# Maximum gap near the Fermi level and maximum atomic spin moment across point defects in crystals that contain chlorine

For 7 point defects in crystals that contain chlorine I calculated the maximum gap near the Fermi level and maximum atomic spin moment with PBEsol, using GPAW, and collected the results in the table below. The crystal structures were relaxed beforehand with PBE, not with the method used for these values.

```
crystal     crystal structure                                                            defect  max. gap near the Fermi level (eV)  max. spin moment of an atom (μB)
BaClF                  P4/nmm                                         S-doped, cell of 24 atoms                                3.86                              0.43
KAuCl4                 P2_1/c                                        Zn-doped, cell of 24 atoms                                2.39                              0.10
MgCl2                P4_2/mnm  S-doped, −1% biaxial strain in the (001) plane, cell of 24 atoms                                3.27                              0.45
Rb2CaSnCl6                 R3                                        Ba-doped, cell of 30 atoms                                2.51                              0.24
CaClF                    Pmmn                 12.5% Se, +1.2% biaxial strain in the (100) plane                                3.79                              0.34
RbClO3                    R3m                                                          14.3% Sr                                4.60                              0.07
Li2BrCl                P4/mmm                                        Pb-doped, cell of 32 atoms                                3.05                              0.21
```

Of all the entries, Zn-doped KAuCl4 has the smallest maximum gap near the Fermi level (2.39 eV), while RbClO3 with 14.3% Sr has the largest (4.60 eV). For these crystals, knowing the maximum gap near the Fermi level doesn't tell you much about the maximum atomic spin moment.